Calculated values of minimum direct gap, density and mean nearest-neighbour distance for 14 crystals of space group I4/mmm follow. Method: r2SCAN, program: VASP.

| crystal | minimum direct gap (eV) | density (g/cm³) | mean nearest-neighbour distance (Å) |
|---|---|---|---|
| SiO2 | 6.1 | 1.9 | 1.60 |
| Ca2SiO4 | 5.7 | 3.8 | 1.95 |
| Sc2SeO2 | 2.5 | 4.5 | 2.29 |
| MgCu2S2 | 0.7 | 4.6 | 2.50 |
| Ca2HfSe4 | 0.7 | 4.9 | 2.64 |
| Ge4PbS5 | 0.4 | 4.9 | 2.50 |
| Sr3Zr2O7 | 4.0 | 5.1 | 2.20 |
| Sr2SiO4 | 5.1 | 5.3 | 2.03 |
| Rb2HgO2 | 2.5 | 5.5 | 2.30 |
| Sr4Bi2O | 1.4 | 5.9 | 2.89 |
| MgPb2SeS2 | 1.6 | 6.5 | 2.71 |
| Ba3PdO4 | 2.5 | 6.7 | 2.31 |
| SnPb4Se2S3 | 0.4 | 7.3 | 2.96 |
| Pb3Te2S | 0.6 | 7.8 | 3.08 |

The mean nearest-neighbour distance and the density tend to increase together across the table. MgCu2S2 and Sr2SiO4 go against this: MgCu2S2 has the larger mean nearest-neighbour distance (2.50 Å against 2.03 Å), yet its density is lower, 4.6 g/cm³ against 5.3 g/cm³. The 3 crystals that contain silicon have a mean density of 3.7 g/cm³, the others one of 5.8 g/cm³.